### Results for films that contain manganese: work function, density of states near the Fermi level and maximum atomic spin moment

The table below lists the work function, density of states near the Fermi level and maximum atomic spin moment of 10 films that contain manganese, calculated with WC in SIESTA. The crystal structures were relaxed beforehand with PBEsol.

```
crystal         crystal structure    film  work function (eV)  DOS within 0.2 eV of the Fermi level (states/eV per atom)  max. spin moment of an atom (μB)
MnMo(010)                    Cmmm   4.2 Å                 4.3                                                       1.41                              1.53
Mn3Ge(111)             Cu3Au type   6.2 Å                 4.5                                                       1.32                              2.18
MnSi(001)                   P2_13   6.7 Å                 4.2                                                       0.58                              2.93
MnS2(001)                    Pa-3  10.9 Å                 4.8                                                       0.72                              3.01
LaMnRuSi2(100)              I-4m2   8.1 Å                 3.6                                                       0.62                              3.22
Mn2BiAs(11-20)              P-6m2   7.6 Å                 4.3                                                       0.55                              3.41
MnNi(110)               CsCl type  16.3 Å                 4.5                                                       0.65                              3.77
MnCu2Sn(001)                 Cmcm   6.5 Å                 4.4                                                       0.50                              4.02
MnGaNi2(100)               I4/mmm   3.7 Å                 4.2                                                       0.59                              4.14
MnZnO2(11-20)               P-6m2   5.3 Å                 3.2                                                       0.17                              4.56
```

The largest maximum atomic spin moment in the table belongs to MnZnO2(11-20), at 4.56 μB, and the smallest to MnMo(010), at 1.53 μB. Sorting the table by maximum atomic spin moment shows the density of states near the Fermi level generally decreasing, with some exceptions. For MnNi(110) and MnSi(001) the pattern is reversed: MnNi(110) has the larger maximum atomic spin moment (3.77 μB vs 2.93 μB) but the higher density of states near the Fermi level (0.65 states/eV per atom vs 0.58 states/eV per atom). Another such case is MnGaNi2(100). Its maximum atomic spin moment is larger than that of Mn2BiAs(11-20) (4.14 μB and 3.41 μB respectively), yet its density of states near the Fermi level is higher (0.59 states/eV per atom as opposed to 0.55 states/eV per atom).